Densities of states near the Fermi level of crystals that contain aluminium

Values of densities of states near the Fermi level for 8 crystals that contain aluminium are given below. They were computed with GPAW 26.7.0 using RPBE. The calculations use structures previously relaxed with PBEsol. Mean atomic masses are obtained from the formulas and are independent of the calculations.

| crystal | structure | DOS within 0.2 eV of the Fermi level (states/eV per atom) | mean atomic mass (u) |
|---|---|---|---|
| NbAl6W2 | C222 | 0.76 | 69 |
| Al5Ni2IrRu | Pmm2 | 0.70 | 61 |
| AlNi | CsCl type | 0.42 | 43 |
| Al2NiCu4Ag | R3m | 0.30 | 59 |
| AlCu | Pmmn | 0.25 | 45 |
| Al3Pd3PtGe | R3 | 0.23 | 83 |
| Al3NiPt | P3m1 | 0.21 | 67 |
| AlB2 | P6/mmm | 0.12 | 16 |

There is no evident relation between mean atomic mass and density of states near the Fermi level among these crystals. The largest value of density of states near the Fermi level belongs to NbAl6W2 (0.76 states/eV per atom), the smallest to AlB2 (0.12 states/eV per atom).